Below are calculated band gap, volume per atom and density for 9 crystals of space group I-4. Method: rev-vdW-DF2, program: CP2K 2026.2. The mean atomic mass column isn't a calculated result. It follows directly from the formula.

\begin{tabular}{lrrrr}
\hline
crystal & band gap (eV) & volume per atom (Å³) & mean atomic mass (u) & density (g/cm³) \\
\hline
LiZnPTe4 & 0.21 & 31.43 & 87.7 & 4.63 \\
Al2CdS4 & 2.74 & 22.46 & 42.1 & 3.11 \\
Cu2ZnSnS4 & 0.00 & 20.46 & 54.9 & 4.46 \\
AlGaCu2S4 & 0.94 & 18.86 & 44.0 & 3.87 \\
BAsO4 & 4.12 & 11.45 & 25.0 & 3.62 \\
HfSi5N8 & 3.42 & 10.59 & 30.8 & 4.83 \\
Zr2SiGeO8 & 3.94 & 10.33 & 34.3 & 5.51 \\
LiGeBO4 & 4.57 & 10.19 & 22.1 & 3.59 \\
BNO4 & 6.00 & 8.15 & 14.8 & 3.02 \\
\hline
\end{tabular}

Mean atomic mass and volume per atom tend to move together here. The crystals with a higher mean atomic mass mostly show a larger volume per atom. Compare Zr2SiGeO8 and BAsO4: Zr2SiGeO8 has a mean atomic mass of 34.3 u and BAsO4 one of 25.0 u, so Zr2SiGeO8 has the higher mean atomic mass. Its volume per atom is smaller, though: 10.33 Å³ for Zr2SiGeO8, 11.45 Å³ for BAsO4. The volume per atom runs from 8.15 Å³ for BNO4 up to 31.43 Å³ for LiZnPTe4.